Calculated values of surface energy, mean nearest-neighbour distance and density of states near the Fermi level are reported here for 7 films that contain molybdenum. All calculations used PBEsol as implemented in the unnamed code.

```
crystal          crystal structure    film  surface energy (J/m²)  mean nearest-neighbour distance (Å)  DOS within 0.2 eV of the Fermi level (states/eV per atom)
IrMo(10-10)                   R-3m   6.3 Å                    3.1                                 2.63                                                       1.06
TaMoN(110)                  P4/nmm   8.7 Å                    2.6                                 2.12                                                       0.48
NbAlMo(11-20)                 P3m1   6.8 Å                    2.4                                 2.65                                                       0.83
Ti3Al2Mo(10-10)              P-3m1   3.9 Å                    2.4                                 2.63                                                       1.36
MoN(10-10)                P6_3/mmc  12.3 Å                    2.3                                 2.12                                                       0.52
TiMoN2(10-10)                P-3m1   7.4 Å                    2.3                                 2.07                                                       0.58
TaWMo(100)                    I4mm   6.4 Å                    3.9                                 2.61                                                       0.81
```

The density of states near the Fermi level ranges from 0.48 states/eV per atom for TaMoN(110) to 1.36 states/eV per atom for Ti3Al2Mo(10-10). The data show a tendency for mean nearest-neighbour distance to increase with density of states near the Fermi level: entries with a higher density of states near the Fermi level mostly have a larger mean nearest-neighbour distance. The tendency does not hold for Ti3Al2Mo(10-10) compared with NbAlMo(11-20). With density of states near the Fermi level values of 1.36 states/eV per atom and 0.83 states/eV per atom, their mean nearest-neighbour distances are 2.63 Å and 2.65 Å, so the mean nearest-neighbour distance of Ti3Al2Mo(10-10) is smaller.